Densities of states near the Fermi level computed for crystals of space group Pmm2

Below are calculated values of the densities of states near the Fermi level for 8 crystals of space group Pmm2, obtained with TPSS in VASP 6.6.1. Each structure was first relaxed with PBEsol, and these calculations started from the result. Unlike the other columns, the mean atomic mass comes straight from the chemical formula and was not calculated.

| crystal | mean atomic mass (u) | DOS within 0.2 eV of the Fermi level (states/eV per atom) |
|---|---|---|
| Ta3Nb3Sn2 | 132.37 | 1.141 |
| ZrVSiGe | 60.72 | 0.824 |
| Zr2TiWSi4 | 65.81 | 0.446 |
| Zr2TiTaSi4 | 65.45 | 0.427 |
| SnGeSiC | 57.86 | 0.277 |
| CsGaSeO | 74.40 | 0.170 |
| Ge5C3 | 49.90 | 0.107 |
| TaWCN | 97.70 | 0.080 |

At one end of the range sits Ta3Nb3Sn2, whose density of states near the Fermi level is 1.141 states/eV per atom, and at the other end sits TaWCN, with 0.080 states/eV per atom. We see no clear connection between the mean atomic mass and the density of states near the Fermi level among these crystals. For the 3 crystals that contain carbon, the mean density of states near the Fermi level comes to 0.155 states/eV per atom, and for the rest it comes to 0.602 states/eV per atom.